Crystals that contain iodine compared by density and mean nearest-neighbour distance

UPET calculations at the PET-OMat-S+D3(BJ) level gave the density and mean nearest-neighbour distance of the 7 crystals that contain iodine listed here. The column for mean atomic mass is derived from the formula alone.

```
crystal            density (g/cm³)  mean atomic mass (u)  mean nearest-neighbour distance (Å)
BiAsS2I2 (Pmc2_1)            5.851                 100.3                               2.6552
LuBi2IO4 (P4/mmm)            9.128                  98.0                               2.4229
CaI2 (P6_3mc)                4.119                  98.0                               3.1209
SnI4 (P2/c)                  5.299                 125.3                               2.8499
Cu4I3Cl (Cm)                 5.681                  83.8                               2.4527
SnH9C3I (P2_1/m)             2.574                  20.8                               1.2911
CsPbI3 (P4/mbm)              4.986                 144.2                               3.3265
```

CsPbI3 has the largest mean nearest-neighbour distance in the table (3.3265 Å), and SnH9C3I has the smallest (1.2911 Å). The mean atomic mass tends to be higher where the mean nearest-neighbour distance is larger. One exception: CaI2 has a larger mean nearest-neighbour distance than BiAsS2I2 (3.1209 Å against 2.6552 Å), while its mean atomic mass is lower (98.0 u against 100.3 u).